## Calculated bulk modulus and Poisson's ratio of crystals of space group Cmmm

For 8 crystals of space group Cmmm we compute the bulk modulus and Poisson's ratio with PET-OMat-S in UPET 0.3.1. The table gives the values. Unlike the other columns, the mean atomic mass results from the formula alone.

| crystal | bulk modulus (GPa) | Poisson's ratio | mean atomic mass (u) |
|---|---|---|---|
| Al8CoNi5Cu2 | 150 | 0.302 | 43.5 |
| TaNbO4 | 232 | 0.320 | 56.3 |
| GdCo2Ni3 | 135 | 0.299 | 75.2 |
| Al4NiCuIr2 | 173 | 0.301 | 76.8 |
| TiMo3 | 205 | 0.341 | 83.9 |
| Hf4CN | 179 | 0.271 | 123.3 |
| YNiPt4 | 176 | 0.330 | 154.7 |
| HfW | 169 | 0.381 | 181.2 |

TaNbO4 has the highest bulk modulus in the table (232 GPa), and GdCo2Ni3 has the lowest bulk modulus (135 GPa). For these crystals, knowing the bulk modulus tells us little about the Poisson's ratio. Averaging over the 4 crystals that contain nickel, we obtain a bulk modulus of 158 GPa. The remaining crystals average 196 GPa.